For 6 crystals of space group I-4m2 that contain tin, the estimated Vickers hardness and longitudinal speed of sound shown below come from calculations with PET-OMat-S, run in UPET.

| crystal | estimated Vickers hardness (GPa) | longitudinal speed of sound (km/s) |
|---|---|---|
| Si2Ge3Sn | 6 | 4.996 |
| Ge4Sn | 5 | 4.300 |
| Si4GeSn | 7 | 5.999 |
| Si6SnC7 | 24 | 10.144 |
| Si4Ge5Sn | 7 | 5.405 |
| Si4Ge2SnC3 | 10 | 6.777 |

Looking at longitudinal speed of sound alone, Si6SnC7 leads with 10.144 km/s, and Ge4Sn trails with 4.300 km/s. As a rule, longitudinal speed of sound and estimated Vickers hardness rise together in this table.